Substitution energy and distance to the site's neighbours in a set of point defects in crystals that contain mercury

The substitution energy and distance to the site's neighbours shown below were not measured but calculated, with PBE in GPAW, for 7 point defects in crystals that contain mercury.

| crystal | crystal structure | defect | substitution energy (eV) | mean distance to neighbours (Å) |
|---|---|---|---|---|
| ZnHg4Te5 | R3m | As-doped, cell of 30 atoms | 0.9 | 2.6144 |
| Zn2Hg2SeS3 | P3m1 | In-doped, cell of 48 atoms | 0.8 | 2.6369 |
| Zn2Cd2HgS5 | R3m | Te-doped, cell of 30 atoms | 0.5 | 2.7015 |
| Cu2HgSiSe4 | I-4 | Bi-doped, cell of 32 atoms | 1.0 | 2.7672 |
| MgZn2HgSe4 | Pmm2 | Cl-doped, cell of 32 atoms | 0.3 | 2.8223 |
| Cd2HgS3 | Imm2 | Cl-doped, cell of 30 atoms | 0.0 | 2.9049 |
| ZnHgTeSe | Pmm2 | Br-doped, cell of 32 atoms | -0.2 | 2.9640 |

If we sort the table by substitution energy, Bi-doped Cu2HgSiSe4 comes out on top with 1.0 eV, and Br-doped ZnHgTeSe sits at the bottom with -0.2 eV. The distance to the site's neighbours and the substitution energy generally move in opposite directions here: where the distance to the site's neighbours is larger, the substitution energy is usually lower. We should not expect the rule to hold for every pair. For Bi-doped Cu2HgSiSe4 and In-doped Zn2Hg2SeS3, the distance to the site's neighbours values are 2.7672 Å and 2.6369 Å, so Bi-doped Cu2HgSiSe4 has the larger one, but the substitution energy values are 1.0 eV and 0.8 eV, and the substitution energy of Bi-doped Cu2HgSiSe4 is higher. We treat every defect as neutral, and the energies assume that atoms are exchanged with the pure elements.